# Net spin moments per atom across crystals of space group P4/nmm

The numbers below are calculated, not measured. They give net spin moments per atom for 10 crystals of space group P4/nmm, from HSE06 runs in VASP. All crystal structures come from an earlier relaxation with PBEsol. The mean atomic mass isn't a calculated result. It follows from the formula.

```
crystal  net moment per atom (μB)  mean atomic mass (u)
CsFeSb                       0.00                103.50
SmBiTe                       1.67                162.31
CsMnSb                       0.00                103.20
CeBiS2O                      0.15                 85.84
CaCeSbO                      0.25                 79.49
CsMnAs                       0.02                 87.59
SmPTe                        1.68                102.98
SrMnBi2                      0.00                140.13
SrMnPb2                      0.00                139.24
CaMnAsF                      0.00                 47.23
```

The net spin moment per atom is almost equal for SmBiTe (1.67 μB) and SmPTe (1.68 μB). The mean atomic mass is not. It is 162.31 u for SmBiTe and 102.98 u for SmPTe. Net spin moment per atom and mean atomic mass don't seem related here. Neither one tells you much about the other. Group the crystals by whether they contain manganese. The 5 that do have a mean net spin moment per atom of 0.00 μB. The others come to 0.75 μB.

The calculations say nothing about whether each crystal can be made. Some of them exist only on paper.